In this example, MACE and MACE-MPA-0 were used to calculate the defect formation energy and maximum shift of a host atom for 15 point defects in crystals that contain sodium, and the results are collected in the table below.

| crystal | crystal structure | defect | defect formation energy (eV) | max. shift of a host atom (Å) |
|---|---|---|---|---|
| Na4BrCl3 | Immm | Br vacancy, −0.75% biaxial strain in the (100) plane, cell of 31 atoms | 3.4 | 0.11 |
| NaSrAs | P-62m | Na vacancy, cell of 26 atoms | 0.9 | 0.11 |
| NaAu2 | I4_1/amd | Au-on-Na antisite, −0.5% biaxial strain in the (001) plane, cell of 24 atoms | 1.9 | 0.12 |
| NaBi | P4/mmm | Na-on-Bi antisite, cell of 32 atoms | 0.9 | 0.13 |
| NaCu4S4 | P-3m1 | S-on-Cu antisite (3-fold site), cell of 36 atoms | 2.0 | 0.15 |
| NaLuSeS | I4_1md | Na-on-Lu antisite, cell of 32 atoms | 3.4 | 0.24 |
| Na3GdBr6 | R3 | Na vacancy (site 3 of 3), cell of 29 atoms | 2.9 | 0.24 |
| Na2MgSn | P6_3/mmc | Mg vacancy, +1.5% biaxial strain in the (0001) plane, cell of 31 atoms | 0.8 | 0.24 |
| NaLiO | P6_3/mmc | Na vacancy, cell of 23 atoms | 1.2 | 0.25 |
| NaSbO2 | C2/c | O vacancy, cell of 31 atoms | 4.1 | 0.33 |
| NaLiNb2O6 | R3 | Na interstitial, cell of 41 atoms | −0.4 | 0.49 |
| Na2NbSbO6 | R3 | O vacancy (3-fold site), cell of 39 atoms | 3.7 | 0.49 |
| Na2CaOF2 | P4/mmm | Ca vacancy, cell of 23 atoms | 8.3 | 0.68 |
| NaNbO3 | R-3 | O interstitial, cell of 41 atoms | 1.0 | 0.91 |
| Na6BiSb | P-6m2 | O interstitial, cell of 25 atoms | −2.6 | 1.26 |

A first guess might be that maximum shift of a host atom and defect formation energy go together, but in this table they show no clear relation. A quick scan shows that the defect formation energy ranges from −2.6 eV for the O interstitial in Na6BiSb up to 8.3 eV for the Ca vacancy in Na2CaOF2.

A note on the defects: they are neutral, and their energies are for atoms exchanged with the pure elements.